Calculated with PBE in CP2K 2026.2, the formation energy, density and mean nearest-neighbour distance of 9 crystals of three elements are collected in the table below. Unlike the other columns, the mean atomic mass comes directly from the formula.

```
crystal   structure  formation energy (eV/atom)  density (g/cm³)  mean nearest-neighbour distance (Å)  mean atomic mass (u)
Si3Ge4Sn       Pmm2                      0.0627              4.3                                 2.46                  61.7
Mn2TeSe         R3m                     -0.3739              4.4                                 2.63                  79.1
Sn5SeS4        C2/m                     -0.4108              5.1                                 2.93                  80.1
Zn2TeSe         R3m                     -0.5847              5.2                                 2.54                  84.3
RuMoN2       Cmc2_1                      0.0875              9.2                                 2.07                  56.3
ZrTaC2         P3m1                     -0.8613             10.2                                 2.27                  74.0
PdPt3Si4     P2_1/m                     -0.6373             10.9                                 2.45                 100.5
Hf3NbC4       Pm-3m                     -0.9645             11.5                                 2.30                  84.6
HfTa5N6       P-6m2                     -1.2576             15.0                                 2.21                  97.3
```

- Density ranges from 4.3 g/cm³ for Si3Ge4Sn to 15.0 g/cm³ for HfTa5N6.
- Formation energy and density tend to move in opposite directions here: a higher density mostly comes with a lower formation energy.
- Not every pair follows this. For RuMoN2, the density is higher than for Mn2TeSe (9.2 g/cm³ against 4.4 g/cm³), but the formation energy is higher (0.0875 eV/atom against -0.3739 eV/atom).
- Averaged over the 3 crystals that contain selenium, the density is 4.9 g/cm³. For the rest it is 10.2 g/cm³.

Typically, PBE slightly overestimates volumes and therefore slightly underestimates densities.